Calculations with r2SCAN in VASP yield the mean nearest-neighbour distance and formation energy of the 15 crystals that contain aluminium in the table.

\begin{tabular}{lrrr}
\hline
crystal & structure & mean nearest-neighbour distance (Å) & formation energy (eV/atom) \\
\hline
AlOs3 & Fm-3m & 2.637 & 0.195 \\
TaAlCoCu & Pmm2 & 2.429 & 0.003 \\
Al2In4B2Sb3As5 & C2 & 2.380 & -0.105 \\
AlGaIn2Sb4 & Cm & 2.708 & -0.235 \\
Al3Ga2Sb5 & R3m & 2.666 & -0.244 \\
Al2SbP & Pm & 2.450 & -0.440 \\
TiAl2 & I4\_1/amd & 2.726 & -0.480 \\
Al3In2As4N & Cm & 2.289 & -0.482 \\
Al4AsP2N & R3m & 2.205 & -0.653 \\
Al3Ga2P5 & R3m & 2.365 & -0.656 \\
Ga3AlN4 & P3m1 & 1.925 & -0.927 \\
Sc3AlIn2N6 & P2/m & 2.205 & -1.235 \\
Sc3Al2GaN6 & Cm & 1.949 & -1.537 \\
Sr2AlBiO6 & Fm-3m & 2.104 & -2.509 \\
Al2Cl3F3 & Fmmm & 2.000 & -2.595 \\
\hline
\end{tabular}

In the table, the largest mean nearest-neighbour distance belongs to TiAl2 (2.726 Å) and the smallest mean nearest-neighbour distance to Ga3AlN4 (1.925 Å). A higher formation energy mostly goes with a larger mean nearest-neighbour distance. The tendency does not hold for TaAlCoCu and TiAl2: the formation energy of TaAlCoCu is higher (0.003 eV/atom against -0.480 eV/atom), but its mean nearest-neighbour distance, 2.429 Å, is smaller than that of TiAl2, 2.726 Å.